Computed minimum direct gap, electron affinity and ionisation energy of films with (010) faces that contain phosphorus

Here is a table of 18 films with (010) faces that contain phosphorus with their minimum direct gap, electron affinity and ionisation energy, all calculated with PBEsol in Quantum ESPRESSO.

\begin{tabular}{lrrrrr}
\hline
crystal & crystal structure & film & minimum direct gap (eV) & electron affinity (eV) & ionisation energy (eV) \\
\hline
Ga2InP3(010) & Imm2 & 5.9 Å & 0.8 & 5.19 & 5.4 \\
Ga3InAs2P2(010) & Cm & 6.0 Å & 0.6 & 4.85 & 5.2 \\
Al6SbAsP4(010) & Cm & 17.9 Å & 1.0 & 4.58 & 5.1 \\
GaIn2P3(010) & Imm2 & 6.1 Å & 1.0 & 4.52 & 5.0 \\
Si2P2S(010) & Cmc2\_1 & 12.5 Å & 1.3 & 4.38 & 5.6 \\
Mg2Be4P3N(010) & Cm & 5.3 Å & 0.8 & 4.20 & 4.9 \\
AlGaAsP(010) & Pmc2\_1 & 13.6 Å & 1.2 & 4.20 & 5.2 \\
GaInAsP(010) & Pm & 18.3 Å & 0.9 & 4.11 & 5.0 \\
GaIn2AsP2(010) & Imm2 & 12.3 Å & 0.9 & 4.09 & 5.0 \\
AlIn2P3(010) & Imm2 & 12.2 Å & 1.5 & 4.07 & 5.3 \\
Ga2In2As3P(010) & Cm & 8.2 Å & 1.2 & 3.95 & 5.1 \\
Ga3SbAsP(010) & Imm2 & 4.1 Å & 0.8 & 3.92 & 4.8 \\
Ga2In3AsP4(010) & Imm2 & 4.1 Å & 1.2 & 3.80 & 5.0 \\
AlGa3As2P2(010) & Cm & 3.9 Å & 1.9 & 3.78 & 5.5 \\
Ga4InP5(010) & Cm & 3.9 Å & 2.0 & 3.78 & 5.5 \\
AlGa2In2P5(010) & Cm & 4.0 Å & 2.0 & 3.76 & 5.6 \\
Al2In3As2P3(010) & Cm & 4.1 Å & 1.9 & 3.72 & 5.5 \\
Al2B2PN3(010) & Cm & 6.7 Å & 1.7 & 3.33 & 5.0 \\
\hline
\end{tabular}

- Crystals with a larger minimum direct gap tend to have a smaller electron affinity, though this is a tendency rather than a strict rule.
- The trend does not hold everywhere. Si2P2S(010) has a larger minimum direct gap than Ga3SbAsP(010) (1.3 eV vs. 0.8 eV), and still its electron affinity (4.38 eV) is larger than that of Ga3SbAsP(010) (3.92 eV).
- Ga2InP3(010) has the largest electron affinity, at 5.19 eV, while Al2B2PN3(010) has the smallest, at 3.33 eV.